## Crystals that contain sulfur compared by minimum direct gaps

Calculations with r2SCAN+rVV10 in VASP give the minimum direct gaps shown here. The set holds 14 crystals that contain sulfur. All structures come from an earlier relaxation with PBE+D3(BJ). The mean atomic mass is not a calculated result. It follows from the formula.

| crystal | minimum direct gap (eV) | mean atomic mass (u) |
|---|---|---|
| TiSn2Se2S4 (P-3m1) | 0.48 | 63.50 |
| HfSnS4 (C2/m) | 0.88 | 70.91 |
| ZrHf3S8 (C2/m) | 1.07 | 73.60 |
| Sn3Se5S (P3m1) | 1.07 | 87.01 |
| InS (P6_3/mmc) | 1.22 | 73.44 |
| HfSeS (P-3m1) | 1.29 | 96.51 |
| Sb2S3 (Pnma) | 1.31 | 67.94 |
| MoTeS (P6_3mc) | 1.45 | 85.20 |
| W3MoSeS7 (P3m1) | 1.49 | 79.24 |
| ZrSnSe2S2 (P3m1) | 1.56 | 72.00 |
| HfSn3SeS7 (P3m1) | 1.65 | 69.83 |
| W2Se3S (P-3m1) | 1.65 | 106.11 |
| PtSn2S6 (P-3m1) | 1.68 | 69.43 |
| BiSCl (Pnma) | 2.16 | 92.16 |

Compare minimum direct gap with mean atomic mass. No clear pattern emerges in this table. Minimum direct gap spans from 0.48 eV for TiSn2Se2S4 to 2.16 eV for BiSCl. So BiSCl has the largest minimum direct gap and TiSn2Se2S4 the smallest minimum direct gap. Compare HfSeS with Sb2S3. Their minimum direct gap values, 1.29 eV and 1.31 eV, nearly match. Their mean atomic mass values, 96.51 u and 67.94 u, clearly do not.